### Table of volume per atom, longitudinal speed of sound and elastic constant C33 for crystals of space group P3m1

Listed below are 20 crystals of space group P3m1 with their volume per atom, longitudinal speed of sound and elastic constant C33, all calculated in CP2K with LDA.

```
crystal     volume per atom (Å³)  longitudinal speed of sound (km/s)  C33 (GPa)
Si3C                       14.15                                8.41        331
Si5Ge                      19.90                                7.77        196
GaInN2                     13.21                                6.27        328
Si3Sn                      22.56                                6.18        182
Si5Pb                      21.95                                5.65        166
Ga3SbP2                    22.28                                5.15        154
Al3Sb2As                   26.32                                5.05        122
AlCuAg                     14.18                                4.88        233
AlGa2SbAs2                 24.13                                4.83        133
ZnCd2S3                    22.40                                4.54        123
Ge2SnS3                    20.31                                4.43         61
AlGa2Sb3                   27.98                                4.39        113
Al2BiAs                    26.34                                4.28        120
Zn2TeSe                    24.56                                4.15        121
GaIn2BiP2                  26.61                                4.13        115
ZnCdSe2                    24.57                                3.99        115
ZnCd2Se3                   25.55                                3.88        103
ZnCdTeSe                   27.42                                3.77        102
ZnCd2Te3                   31.43                                3.46         83
HgZnTe2                    30.52                                3.24         94
```

The longitudinal speed of sound and the elastic constant C33 mostly rise together across the table. One exception is Ge2SnS3. It has a higher longitudinal speed of sound than ZnCdSe2, 4.43 km/s against 3.99 km/s, but a lower elastic constant C33, 61 GPa against 115 GPa. With one element replaced by the next in its group, the longitudinal speed of sound drops each time: ZnCd2S3 4.54 km/s, ZnCd2Se3 3.88 km/s, ZnCd2Te3 3.46 km/s. Of the crystals listed, Si3C has the highest longitudinal speed of sound, at 8.41 km/s, and HgZnTe2 the lowest, at 3.24 km/s.